## Computed maximum atomic spin moment, gap between filled and empty levels, defect formation energy and maximum shift of a host atom of point defects in crystals that contain indium

For 15 point defects in crystals that contain indium, the maximum atomic spin moment, gap between filled and empty levels, defect formation energy and maximum shift of a host atom given here were computed with r2SCAN, using VASP 6.6.1.

```
crystal	crystal structure	defect	max. spin moment of an atom (μB)	gap between filled and empty levels (eV)	defect formation energy (eV)	max. shift of a host atom (Å)
Al4InN5	R-3m	N interstitial, cell of 41 atoms	0.237	0.0	4.965	0.7
InN	wurtzite	In vacancy, cell of 35 atoms	0.544	0.0	6.451	0.3
GaIn5P6	P3m1	In vacancy (site 3 of 5), cell of 35 atoms	0.362	0.0	4.574	0.2
AlInAs2	R3m	In vacancy, cell of 27 atoms	0.324	0.0	3.679	0.4
AlInP2	P-4m2	P vacancy (next to 4 Al), cell of 31 atoms	0.054	0.0	4.655	0.1
In4AsP3	P-43m	P vacancy, cell of 31 atoms	0.057	0.0	2.837	0.4
Al3InN4	P-43m	N vacancy, cell of 31 atoms	0.058	0.0	4.793	0.4
Al4In2P5N	Cm	P-on-Al antisite (site 3 of 4), cell of 24 atoms	0.004	0.0	2.944	0.1
In3AsP2	Pmm2	As interstitial, cell of 25 atoms	0.250	0.1	3.123	1.4
Al3Ga2InN6	Cm	Al vacancy (site 3 of 3), cell of 35 atoms	0.537	0.2	9.407	0.3
AlInAsP	P3m1	P interstitial, cell of 37 atoms	0.218	0.2	2.802	1.4
Al2GaInO6	R3	Al vacancy (site 1 of 2), cell of 39 atoms	0.456	0.4	12.351	0.4
Al2GaInN4	I-4	Ga vacancy, cell of 39 atoms	0.461	0.4	7.178	0.3
InGaZnO4	R3m	N interstitial, cell of 29 atoms	0.540	0.5	4.842	0.7
ScAl2InN4	P3m1	Al vacancy (site 2 of 2), cell of 31 atoms	0.561	0.6	8.613	0.4
```

Sorting the table by maximum atomic spin moment shows the defect formation energy changing in the same direction in most cases, if not in all. Compare the In vacancy in InN with the Al vacancy in Al2GaInO6. The former has the larger maximum atomic spin moment, 0.544 μB against 0.456 μB, but its defect formation energy is lower, 6.451 eV against 12.351 eV. The maximum atomic spin moment ranges from 0.004 μB for the P-on-Al antisite in Al4In2P5N to 0.561 μB for the Al vacancy in ScAl2InN4. Although the Al vacancy in Al3Ga2InN6 and the N interstitial in InGaZnO4 are almost equal in maximum atomic spin moment (0.537 μB and 0.540 μB), they differ markedly in defect formation energy (9.407 eV and 4.842 eV).

The defect energies are for neutral defects, where atoms are exchanged with the pure elements.